# Computed maximum atomic spin moment and basal-plane Drude plasma energy for crystals of space group P3m1 that contain platinum

For 11 crystals of space group P3m1 that contain platinum, we calculated the maximum atomic spin moment and basal-plane Drude plasma energy. The calculations used PBE and were carried out in VASP.

| crystal | max. spin moment of an atom (μB) | basal-plane Drude plasma energy (eV) |
|---|---|---|
| FePdPt | 3.029 | 7.103 |
| FeNiPt | 2.830 | 6.997 |
| FeCoPt | 2.800 | 6.198 |
| Fe2NiPt | 2.780 | 6.449 |
| FeNi2Pt | 2.761 | 6.130 |
| CoPdPt | 2.008 | 7.083 |
| NiPt2Rh | 0.893 | 6.910 |
| AlCoPt | 0.752 | 5.647 |
| NiAg2Pt | 0.695 | 5.879 |
| NiCu2Pt | 0.490 | 6.032 |
| CuAgPtIr | 0.297 | 5.495 |

- At the top of the basal-plane Drude plasma energy scale sits FePdPt, with 7.103 eV. At the bottom sits CuAgPtIr, with 5.495 eV.
- As a rule, the basal-plane Drude plasma energy is higher where the maximum atomic spin moment is larger.
- The tendency does not hold for FeCoPt and CoPdPt. Of the two, FeCoPt has the larger maximum atomic spin moment, at 2.800 μB compared with 2.008 μB. But its basal-plane Drude plasma energy of 6.198 eV is lower than the 7.083 eV of CoPdPt.